This table collects calculated mean nearest-neighbour distance and surface energy for 14 films that contain carbon, obtained with SevenNet-0 as implemented in SevenNet.

| crystal | crystal structure | film | mean nearest-neighbour distance (Å) | surface energy (J/m²) |
|---|---|---|---|---|
| Zr3NbC4(11-20) | R-3m | 6.6 Å | 2.188 | 2.9 |
| ZrHfCN(010) | P2_1/m | 9.7 Å | 2.200 | 2.5 |
| TaNbC2(10-10) | P-3m1 | 16.2 Å | 2.236 | 2.1 |
| TiWC2(11-20) | P-6m2 | 3.6 Å | 2.007 | 2.0 |
| Nb2CN(100) | Imm2 | 6.0 Å | 2.128 | 2.0 |
| Zr2CO(10-10) | R-3m | 4.7 Å | 2.134 | 1.9 |
| TiNb3CN3(11-20) | R3m | 7.7 Å | 2.079 | 1.8 |
| Ti4CO(110) | I4_1md | 9.9 Å | 2.074 | 1.8 |
| Ti2CN(010) | Pmmn | 4.2 Å | 2.009 | 1.6 |
| Ta2CS(11-20) | R-3m | 8.1 Å | 2.239 | 1.5 |
| VC(001) | rock salt | 16.5 Å | 2.027 | 1.5 |
| Hf2CN(010) | Pmmn | 9.2 Å | 2.225 | 1.4 |
| Zr4As4C(100) | I4/mmm | 9.3 Å | 2.461 | 0.6 |
| Si3SnC2(11-20) | P3m1 | 5.3 Å | 1.957 | 0.3 |

Sorting the entries by mean nearest-neighbour distance gives no recognizable pattern in the surface energy.